### Crystals that contain chlorine compared by Young's modulus, transverse speed of sound and Poisson's ratio

Here we look at 10 crystals that contain chlorine. For each one, the table gives the Young's modulus, transverse speed of sound and Poisson's ratio, calculated with PET-OMat-S using UPET.

```
crystal             structure  Young's modulus (GPa)  transverse speed of sound (km/s)  Poisson's ratio
Na3Li2Cl5                C2/m                     38                              2.69            0.253
ZnTl2Cl4                 P2_1                      9                              0.89            0.311
CsRbInAgCl6             F-43m                     24                              1.56            0.340
K2ReCl6                 Fm-3m                     14                              1.32            0.295
Li4BrCl3                 C2/m                     46                              2.73            0.236
Cu2NCl                     C2                     27                              1.37            0.445
CsRbAl2Cl6              F-43m                     23                              1.77            0.319
CsCuCl3      cubic perovskite                     47                              2.12            0.283
CaSnPbCl6                P312                     29                              1.78            0.329
CsCdI2Cl                 Pmmm                     21                              1.34            0.306
```

The highest transverse speed of sound belongs to Li4BrCl3 (2.73 km/s), and the lowest to ZnTl2Cl4 (0.89 km/s). There is a tendency here: a higher transverse speed of sound usually goes along with a higher Young's modulus. Here is one case that does not fit: the transverse speed of sound is 1.77 km/s for CsRbAl2Cl6 and 1.37 km/s for Cu2NCl, while the Young's modulus is 23 GPa for CsRbAl2Cl6 and 27 GPa for Cu2NCl, so CsRbAl2Cl6 has the lower Young's modulus of the two.